Record of density of states near the Fermi level, lattice parameter a and density for crystals of space group F-43m

For 8 crystals of space group F-43m, the density of states near the Fermi level, lattice parameter a and density were calculated with AM05 using Quantum ESPRESSO 7.5. The results are tabulated below. The mean atomic mass in the table was not calculated in these runs. It follows from the formula.

```
crystal   DOS within 0.2 eV of the Fermi level (states/eV per atom)  a (Å)  mean atomic mass (u)  density (g/cm³)
Li2AlPd                                                       0.365   6.04                 36.82              4.4
Na2HgSn                                                       0.166   7.24                 91.32              6.4
Li2AlPt                                                       0.338   5.99                 58.99              7.3
TiGaFeCo                                                      0.188   5.72                 58.09              8.2
TiInFeCo                                                      0.307   5.96                 69.37              8.7
NiCuAgSn                                                      0.455   6.19                 87.20              9.8
Ag2HgSn                                                       0.406   6.84                133.76             11.1
NiCuAuSn                                                      0.460   6.21                109.48             12.1
```

At the top of the range for density of states near the Fermi level stood NiCuAuSn with 0.460 states/eV per atom, and at the bottom stood Na2HgSn with 0.166 states/eV per atom. In most cases, a crystal with a higher density also showed a higher density of states near the Fermi level. One case ran the other way: TiGaFeCo, with the higher density (8.2 g/cm³ against 4.4 g/cm³ for Li2AlPd), had a density of states near the Fermi level of 0.188 states/eV per atom, lower than the 0.365 states/eV per atom of Li2AlPd.